## Table of volume per atom and density for crystals of space group Amm2 that contain oxygen

The following table covers 8 crystals of space group Amm2 that contain oxygen. Their volume per atom and density are not measured values but results of PET-MAD-S 1.6 calculations that I carried out with UPET. I obtained the mean atomic mass from the formula, not from the calculations. These calculations say nothing about whether every crystal listed can be made, and some exist only on paper.

| crystal | volume per atom (Å³) | mean atomic mass (u) | density (g/cm³) |
|---|---|---|---|
| BaTiO3 | 13.02 | 47 | 5.950 |
| KLaTi2O6 | 11.91 | 37 | 5.154 |
| Ba2TiSnO6 | 13.63 | 54 | 6.544 |
| Y3BiSe2O4 | 17.81 | 70 | 6.505 |
| CaTiO3 | 11.59 | 27 | 3.895 |
| SrTiO3 | 11.95 | 37 | 5.100 |
| La2YScO6 | 15.01 | 51 | 5.617 |
| ZrHfNb2O8 | 10.81 | 49 | 7.468 |

The density ranges from 3.895 g/cm³ for CaTiO3 to 7.468 g/cm³ for ZrHfNb2O8. Crystals with a higher mean atomic mass mostly have a higher density as well. Compared with ZrHfNb2O8, Y3BiSe2O4 has a higher mean atomic mass, 70 u against 49 u. Its density, however, is lower: 6.505 g/cm³ for Y3BiSe2O4 and 7.468 g/cm³ for ZrHfNb2O8. Although the atoms of Y3BiSe2O4 are heavier than those of ZrHfNb2O8, Y3BiSe2O4 has the lower density, because its volume per atom is 17.81 Å³ compared with 10.81 Å³.